Calculated maximum zone-centre phonon frequency without LO shift and lattice parameter a of crystals of space group Pmmm that contain carbon

This table gives calculated maximum zone-centre phonon frequency without LO shift and lattice parameter a for 7 crystals of space group Pmmm that contain carbon. The method is PBEsol, and the program is the unnamed code.

\begin{tabular}{lrr}
\hline
crystal & max. phonon at Γ, no LO shift (cm⁻¹) & a (Å) \\
\hline
Hf2TaNbC4 & 691 & 3.234 \\
Ti4CN3 & 668 & 2.987 \\
Lu2FeCoC2 & 872 & 3.541 \\
HfTa3C4 & 680 & 3.161 \\
Mn3In2Re3C2 & 832 & 3.952 \\
Ta3MoC4 & 692 & 3.120 \\
ZrTa3C4 & 675 & 3.170 \\
\hline
\end{tabular}

The maximum zone-centre phonon frequency without LO shift and the lattice parameter a tend to rise together: a higher maximum zone-centre phonon frequency without LO shift usually comes with a larger lattice parameter a. Ta3MoC4 and ZrTa3C4 go against the tendency. With 692 cm⁻¹ against 675 cm⁻¹, the maximum zone-centre phonon frequency without LO shift of Ta3MoC4 is higher, while its lattice parameter a, 3.120 Å, is smaller than that of ZrTa3C4, 3.170 Å. The largest lattice parameter a belongs to Mn3In2Re3C2 (3.952 Å), the smallest lattice parameter a to Ti4CN3 (2.987 Å).